Mean nearest-neighbour distance and density: values for crystals that contain oxygen

The following entries cover 10 crystals that contain oxygen. Their mean nearest-neighbour distance and density are calculated values, obtained with SevenNet-0 in SevenNet. The mean atomic mass requires no calculation beyond the formula itself.

```
crystal,structure,mean atomic mass (u),mean nearest-neighbour distance (Å),density (g/cm³)
LuTaO4,I4_1md,70.0,2.01,8.982
VPb2BiO6,P4/mmm,77.0,2.15,8.766
LuInO3,R-3,67.6,2.17,8.306
GaAuSn2O6,R3,60.0,2.08,7.962
Ba2LaTaO6,R-3,69.1,2.21,6.908
ScInO3,P6_3/mmc,41.6,2.11,5.214
Ba3SiO,Pm-3m,91.2,2.96,4.650
Na2CoNiO4,P-3m1,28.5,2.12,4.481
LiMg2Co3O8,R3m,25.7,1.92,4.287
MgMn2O4,I4_1/a,28.3,1.98,4.175
```

On the whole, the mean atomic mass is higher where the mean nearest-neighbour distance is larger. The tendency does not hold for Na2CoNiO4 and LuTaO4. With a mean nearest-neighbour distance of 2.12 Å, Na2CoNiO4 exceeds LuTaO4 (2.01 Å), while its mean atomic mass of 28.5 u is lower than the 70.0 u of LuTaO4.